Results for films that contain bismuth: surface energy, band gap, ionisation energy and electron affinity

The table lists the surface energy, band gap, ionisation energy and electron affinity of 14 films that contain bismuth, calculated with r2SCAN in GPAW.

| crystal | crystal structure | film | surface energy (J/m²) | band gap (eV) | ionisation energy (eV) | electron affinity (eV) |
|---|---|---|---|---|---|---|
| NbSi2BiO8(100) | I-4m2 | 6.8 Å | 0.53 | 2.483 | 6.88 | 4.4 |
| BiVO4(110) | I4_1/amd | 5.2 Å | 0.48 | 3.644 | 8.03 | 4.4 |
| Al3BiSbAs(11-20) | P3m1 | 8.6 Å | 0.55 | 1.006 | 5.00 | 4.0 |
| TiCoBi(110) | half-Heusler | 10.5 Å | 1.57 | 0.347 | 4.29 | 3.9 |
| BiSeI(010) | Pnma | 8.5 Å | 0.25 | 2.213 | 6.12 | 3.9 |
| BiSI(010) | Pnma | 8.4 Å | 0.25 | 2.422 | 6.31 | 3.9 |
| InBiTe2(11-20) | R-3m | 9.0 Å | 0.27 | 0.362 | 4.25 | 3.9 |
| Na3BiO4(100) | I-42m | 5.2 Å | 0.74 | 2.252 | 6.06 | 3.8 |
| ZrCoBi(110) | half-Heusler | 11.0 Å | 1.60 | 0.242 | 4.05 | 3.8 |
| BiS2(001) | C2/m | 13.2 Å | 0.15 | 1.487 | 5.21 | 3.7 |
| Bi2TeO2(101) | I4/mmm | 11.4 Å | 0.41 | 0.860 | 4.16 | 3.3 |
| BiPO4(001) | Cmcm | 14.4 Å | 0.38 | 4.379 | 7.48 | 3.1 |
| KBiS2(11-20) | R-3m | 12.3 Å | 0.34 | 2.190 | 4.57 | 2.4 |
| Na3Bi(0001) | P6_3/mmc | 4.8 Å | 0.29 | 0.570 | 2.78 | 2.2 |

In general, the band gap rises with the ionisation energy, although not in every case. The tendency does not hold between TiCoBi(110) and Bi2TeO2(101): the ionisation energy is 4.29 eV for TiCoBi(110) and 4.16 eV for Bi2TeO2(101), but the band gap is 0.347 eV for TiCoBi(110) and 0.860 eV for Bi2TeO2(101), so TiCoBi(110) has the smaller band gap.

BiPO4(001) has the largest band gap in the table, at 4.379 eV, and ZrCoBi(110) the smallest, at 0.242 eV. Among the 5 crystals that contain oxygen, the mean band gap is 2.724 eV, against 1.204 eV for all other entries.